**Static permittivity and minimum direct gap in a set of crystals that contain bromine**

The static permittivity and minimum direct gap tabulated here were calculated for 15 crystals that contain bromine. The calculations used PBE+D3(BJ) and were run in Quantum ESPRESSO 7.5. Mean atomic masses are included for reference. They are fixed by the composition and do not come from the calculations.

```
crystal     structure  static relative permittivity  minimum direct gap (eV)  mean atomic mass (u)
BeBrCl           Ima2                           3.8                      5.8                 41.46
BeBr2            Ibam                           4.1                      5.5                 56.27
CaBr2       CdI2 type                           5.7                      4.7                 66.63
Mg2BrCl3         P3m1                           5.7                      4.6                 39.14
CaBr2            Pnnm                           7.5                      4.5                 66.63
BeIBr            Ima2                           4.5                      4.5                 71.94
CaBr2          rutile                           7.6                      4.4                 66.63
CsBr        rock salt                           5.6                      4.4                106.41
Ca2H2BrCl        P4mm                           9.4                      4.0                 32.92
SrHBr          P4/nmm                           9.3                      3.7                 56.18
KAgBr2          P-3m1                           8.0                      2.4                 76.69
CdSnBr6            R3                           7.7                      1.9                 88.82
LiCuBr2         P-4m2                           5.8                      1.8                 57.57
SbSBr            Pnma                          47.6                      1.8                 77.91
Al2Se2BrCl       Pmm2                          14.4                      1.5                 54.54
```

In terms of static permittivity, SbSBr (47.6) and BeBrCl (3.8) mark the two ends of the range. As a rule, though not without exceptions, the crystals with a larger minimum direct gap are those with a lower static permittivity. One departure from the trend involves Ca2H2BrCl and LiCuBr2. The minimum direct gap is 4.0 eV for Ca2H2BrCl and 1.8 eV for LiCuBr2, whereas the static permittivity is 9.4 and 5.8 respectively, so the static permittivity of Ca2H2BrCl is higher despite its larger minimum direct gap.